# Crystals of space group Cm that contain yttrium: calculated mean nearest-neighbour distance and band gap

Calculations with PBEsol in the unnamed code give the mean nearest-neighbour distance and band gap listed below for 8 crystals of space group Cm that contain yttrium. It should be noted that PBEsol tends to give band gaps smaller than those measured.

| crystal | mean nearest-neighbour distance (Å) | band gap (eV) |
|---|---|---|
| Y2ScBN4 | 1.79 | 1.697 |
| YScAsTe | 2.78 | 0.000 |
| YSc2In2N5 | 2.25 | 1.400 |
| LaGdY10 | 3.49 | 0.000 |
| Y2ScAlN4 | 2.14 | 0.489 |
| Y2ScInN4 | 2.29 | 0.896 |
| Y2ScGaN4 | 2.17 | 0.688 |
| Y5ScAs3Te3 | 2.84 | 0.000 |

For Y2ScBN4 1.697 eV, Y2ScAlN4 0.489 eV, Y2ScGaN4 0.688 eV, Y2ScInN4 0.896 eV, where one element is replaced by the next one down its group, the band gap does not follow a single direction. The mean nearest-neighbour distance broadly runs against the band gap: where the band gap is larger, the mean nearest-neighbour distance is mostly smaller. An exception is found in YSc2In2N5 and Y2ScAlN4: although the band gap of YSc2In2N5 is larger (1.400 eV against 0.489 eV), its mean nearest-neighbour distance is larger than that of Y2ScAlN4 (2.25 Å against 2.14 Å). Averaged over the 5 crystals that contain nitrogen, the band gap is 1.034 eV. For the remaining crystals the mean is 0.000 eV.